We used MACE 0.3.16 with MACE-MPA-0 to calculate the volume per atom, transverse speed of sound, maximum zone-centre phonon frequency without LO shift and longitudinal speed of sound of 8 crystals that contain titanium. The table shows what came out.

| crystal | structure | volume per atom (Å³) | transverse speed of sound (km/s) | max. phonon at Γ, no LO shift (cm⁻¹) | longitudinal speed of sound (km/s) |
|---|---|---|---|---|---|
| Ti4C3N | Pm-3m | 10.02 | 6.48 | 602 | 10.66 |
| ZrTiCrN3 | Imm2 | 10.19 | 3.83 | 497 | 7.40 |
| TiNbN2 | Imma | 10.23 | 4.19 | 575 | 8.05 |
| TiNbCo4 | F-43m | 12.66 | 2.85 | 345 | 5.96 |
| TiNb3Co8 | P-4m2 | 12.71 | 2.80 | 331 | 5.95 |
| TiTaSi2 | P-6m2 | 15.46 | 2.10 | 233 | 4.67 |
| Ti3Au | Cu3Au type | 16.82 | 1.53 | 161 | 4.41 |
| BaTiNi2Sb2 | R3m | 23.04 | 2.35 | 237 | 4.17 |

Ti4C3N comes out with the highest maximum zone-centre phonon frequency without LO shift in the table, 602 cm⁻¹, while Ti3Au has the lowest, 161 cm⁻¹. Here the transverse speed of sound and the maximum zone-centre phonon frequency without LO shift put the crystals in the same order, without a single exception.